# Computed bulk modulus and elastic constant C13 of selected crystals that contain tungsten

The bulk modulus and elastic constant C13 of 12 crystals that contain tungsten are given in the table below. None of these values is measured: each was calculated with PET-OMAD-S in UPET.

```
crystal    structure  bulk modulus (GPa)  C13 (GPa)
WN2         P6_3/mmc              354.47        204
WMo2N3         P-3m1              353.36        238
TaWN          P4/nmm              320.68        190
TaNb2WC4         R3m              299.93        226
W5Mo4          P-3m1              280.59        212
Zr3Hf3WN7       I4mm              260.69        112
Ni4W            I4/m              240.06        202
W2Si3C5          R3m              229.55        142
TiWC            P3m1              228.64        135
TaWMo3As5       P3m1              187.60        168
TiWMo2Si8      I-4m2              184.82         99
Li2WSnO6        P4/m              143.89         58
```

The elastic constant C13 is highest for WMo2N3, at 238 GPa, and lowest for Li2WSnO6, at 58 GPa. There is a general tendency for the bulk modulus to be higher where the elastic constant C13 is higher. TaWMo3As5 and Zr3Hf3WN7 are a case where the tendency fails, since TaWMo3As5 has the higher elastic constant C13 (168 GPa compared with 112 GPa) but a bulk modulus that is lower (187.60 GPa compared with 260.69 GPa). Likewise, TaNb2WC4 has a higher elastic constant C13 than WN2 (226 GPa and 204 GPa respectively), but the bulk modulus of TaNb2WC4 is lower, with 299.93 GPa against 354.47 GPa. WN2 and Ni4W have almost the same elastic constant C13 (204 GPa and 202 GPa), but their bulk modulus differs clearly, at 354.47 GPa and 240.06 GPa.